The table below lists the lattice parameter a and formation energy of 8 crystals of the CdI2 type, as calculated with SevenNet-0 in SevenNet.

| crystal | a (Å) | formation energy (eV/atom) |
|---|---|---|
| Al2Ni | 2.84 | -0.3548 |
| CoIr2 | 2.69 | 0.0180 |
| Al2Ru | 2.81 | -0.4558 |
| Ti2S | 3.32 | -1.0245 |
| Ti2O | 2.98 | -1.8538 |
| Co2Ni | 2.48 | 0.0010 |
| AgAu2 | 2.93 | -0.0354 |
| Ti2Se | 3.32 | -0.7193 |

- Taken as a whole, the data suggest that a higher formation energy is usually accompanied by a smaller lattice parameter a.
- One departure from this pattern concerns AgAu2 and Al2Ru. The formation energy of AgAu2 is higher (-0.0354 eV/atom against -0.4558 eV/atom), while its lattice parameter a is larger (2.93 Å against 2.81 Å).
- For the subset of 3 crystals that contain titanium, the average lattice parameter a amounts to 3.21 Å, whereas the other crystals give an average of 2.75 Å.